# Table of crystals that contain iron with degree of spin polarisation near the Fermi level and maximum atomic spin moment

I computed degree of spin polarisation near the Fermi level and maximum atomic spin moment for 11 crystals that contain iron with r2SCAN, using VASP 6.6.1. The results are in the table. Before computing the values, I relaxed the structures with PBE. The mean atomic mass column comes straight from the formula.

```
crystal      structure  degree of spin polarisation (%)  mean atomic mass (u)  max. spin moment of an atom (μB)
Fe6SiGe         P4/mmm                                2                  54.5                               2.7
AlFe3Mo3Ge          Pm                               10                  69.4                               2.6
GaFe2P            P2_1                               29                  53.1                               1.7
Mn2FeNi4Pt        P4mm                               43                  74.4                               3.7
Fe3Co2Pt        P4/mmm                               46                  80.1                               3.2
Mn2Fe3Ni4Pt       P4mm                               56                  70.7                               3.8
LiScFe2O4       P4/mmm                               58                  28.4                               3.2
Fe2Pd             Fmmm                               67                  72.7                               3.1
Fe3Ni3Pt           R3m                               67                  77.0                               3.0
Li2FeTe2         P-4m2                               99                  65.0                               3.5
Ca2ZrFeO6        Fm-3m                              100                  32.3                               1.8
```

Ca2ZrFeO6 has the highest degree of spin polarisation near the Fermi level in the table, 100 %. Fe6SiGe has the lowest, 2 %. The maximum atomic spin moment and the degree of spin polarisation near the Fermi level show no clear connection here.